Calculated band gaps of crystals of three elements

The following table gives band gaps for 9 crystals of three elements. The values were obtained with LDA, as implemented in CP2K 2026.2. The structures used here had been relaxed with r2SCAN in a previous step. Mean atomic masses are obtained from the chemical formula, not from the calculations.

```
crystal,structure,band gap (eV),mean atomic mass (u)
MoAsP,Cmc2_1,0.00,67
Zn6Te5Se,Cmmm,0.00,92
Al2InP3,Imm2,1.44,44
FeOF,Pmn2_1,0.90,30
Al7As6P,R3m,1.46,48
Y4Sb2Te3,P-43m,0.00,109
ZnMoN2,P-6m2,0.00,47
Sc2CdO4,spinel,2.69,38
TlBO3,R-3c,0.66,53
```

The 3 crystals that contain oxygen have a mean band gap of 1.42 eV. For the others, the mean is 0.48 eV. As a tendency, the band gap is smaller for the crystals with a higher mean atomic mass. The tendency fails for Al7As6P and FeOF. Although Al7As6P has the higher mean atomic mass, 48 u against 30 u, its band gap of 1.46 eV is larger than the 0.90 eV of FeOF. Another case is TlBO3, whose mean atomic mass (53 u) is higher than that of ZnMoN2 (47 u), while its band gap (0.66 eV) is larger than that of ZnMoN2 (0.00 eV).